Crystals of space group I4/m: calculated volume per atom and density

Listed below are 15 crystals of space group I4/m together with their volume per atom and density, as calculated with CHGNet 0.3.0 in the chgnet package. The mean atomic mass column needs no calculation, since it is fixed by the formula of each crystal.

| crystal | mean atomic mass (u) | volume per atom (Å³) | density (g/cm³) |
|---|---|---|---|
| Zr5Te4 | 107.39 | 25.82 | 6.91 |
| BaSnO3 | 60.81 | 17.92 | 5.64 |
| CrAu4 | 167.98 | 17.47 | 15.96 |
| Sr2ZrHfO6 | 54.09 | 14.14 | 6.35 |
| Sr2ZrNbO6 | 45.54 | 13.96 | 5.42 |
| Sr2ZrRuO6 | 46.35 | 13.46 | 5.72 |
| Sr2ZrTiO6 | 41.03 | 13.31 | 5.12 |
| MgMoPb2O6 | 63.06 | 13.15 | 7.96 |
| Sr2HfTiO6 | 49.76 | 13.09 | 6.31 |
| Sr2TiSnO6 | 43.78 | 12.97 | 5.61 |
| Sr2MgWO6 | 47.94 | 12.91 | 6.17 |
| Sr2TiMoO6 | 41.51 | 12.84 | 5.37 |
| Ca2ScVO6 | 27.20 | 11.84 | 3.81 |
| Li4NbO4 | 20.52 | 11.06 | 3.08 |
| ZrTi4N5 | 35.27 | 10.16 | 5.77 |

The density is highest for CrAu4 (15.96 g/cm³) and lowest for Li4NbO4 (3.08 g/cm³). The density and the mean atomic mass broadly go together: where the density is higher, the mean atomic mass is usually higher as well.

Compare ZrTi4N5 with Sr2ZrNbO6. Although ZrTi4N5 has the higher density (5.77 g/cm³ versus 5.42 g/cm³), its mean atomic mass of 35.27 u is lower than that of Sr2ZrNbO6, which is 45.54 u. The volume per atom explains the result. It is 13.96 Å³ for Sr2ZrNbO6 and 10.16 Å³ for ZrTi4N5, and this difference more than makes up for the heavier atoms of Sr2ZrNbO6, so Sr2ZrNbO6 has the lower density. Likewise, Sr2MgWO6 and BaSnO3 do not follow the general pattern: the density is higher for Sr2MgWO6 (6.17 g/cm³) than for BaSnO3 (5.64 g/cm³), while the mean atomic mass is lower for Sr2MgWO6 (47.94 u) than for BaSnO3 (60.81 u). Although the atoms of BaSnO3 are heavier, it is the less dense of the two. The reason is that they take up more room: 17.92 Å³ per atom, against 12.91 Å³ for Sr2MgWO6. The 12 crystals that contain oxygen have a mean density of 5.55 g/cm³, the others one of 9.55 g/cm³.

It should be kept in mind that some of these crystals exist only on paper. The calculations do not show whether each of them can actually be made.